### Bulk modulus, lattice parameter a, longitudinal speed of sound and Grüneisen parameter in a set of crystals of space group Pm-3m that contain phosphorus

Here are 9 crystals of space group Pm-3m that contain phosphorus. The columns show bulk modulus, lattice parameter a, longitudinal speed of sound and Grüneisen parameter. These are calculated values. The method is PET-OMAD-S, and the program is UPET.

\begin{tabular}{lrrrr}
\hline
crystal & bulk modulus (GPa) & a (Å) & longitudinal speed of sound (km/s) & Grüneisen parameter at 300 K \\
\hline
Y4P3S & 97.18 & 5.5682 & 6.15 & 1.301 \\
Sc4As3P & 92.87 & 5.3744 & 5.91 & 1.354 \\
Y4As3P & 84.56 & 5.7172 & 5.26 & 1.045 \\
Sc4Sb3P & 72.67 & 5.6845 & 4.90 & 2.106 \\
Y4Sb3P & 64.70 & 6.0009 & 4.49 & 2.043 \\
La4P3Te & 79.22 & 6.1087 & 4.33 & 1.633 \\
La4SbP3 & 75.88 & 6.1295 & 4.22 & 1.860 \\
La4PSe3 & 75.37 & 6.0148 & 4.07 & 1.754 \\
La4AsP3 & 60.57 & 6.0385 & 3.93 & 1.755 \\
\hline
\end{tabular}

There is an inverse trend here. Where the bulk modulus is higher, the Grüneisen parameter is mostly smaller. An exception is Sc4Sb3P compared with La4AsP3. Its bulk modulus is higher: 72.67 GPa versus 60.57 GPa. Its Grüneisen parameter is larger: 2.106 versus 1.755. Split the table into two groups. The 3 crystals that contain antimony have a mean Grüneisen parameter of 2.003. The rest average 1.474. Sc4Sb3P has the largest Grüneisen parameter in the table, at 2.106. Y4As3P has the smallest, at 1.045.